Table of point defects in crystals that contain nickel with change in volume per atom and substitution energy

Here we collect change in volume per atom and substitution energy of 9 point defects in crystals that contain nickel, each value calculated with PBE using VASP 6.6.1.

```
crystal   crystal structure                      defect  change in volume (%)  substitution energy (eV)
ZrNi                   Cmcm   W-doped, cell of 24 atoms                 -1.77                     1.730
AlNi              CsCl type  Zn-doped, cell of 32 atoms                  1.29                     1.544
NiSi2              fluorite  Sn-doped, cell of 24 atoms                  3.64                     1.259
CoNiSi4              P4/mmm  Ru-doped, cell of 24 atoms                  2.63                     0.737
Fe6NiPt               Fm-3m  Pd-doped, cell of 32 atoms                  1.19                    -0.106
HfNi5                 F-43m  Pt-doped, cell of 24 atoms                  2.05                    -0.354
CoNi3Si8              Pm-3m  Al-doped, cell of 24 atoms                  0.44                    -0.540
Al2NiRu              P4/mmm  Ir-doped, cell of 32 atoms                  0.01                    -0.688
K2NiF4               I4/mmm  Cr-doped, cell of 28 atoms                  2.32                    -1.864
```

The change in volume per atom spans from -1.77 % for W-doped ZrNi to 3.64 % for Sn-doped NiSi2. Comparing the substitution energy with the change in volume per atom across the table reveals no clear pattern. For the 3 entries that contain silicon, the mean change in volume per atom comes to 2.24 %. The other entries give 0.85 %.

Defect energies refer to neutral defects, with atoms exchanged with the pure elements.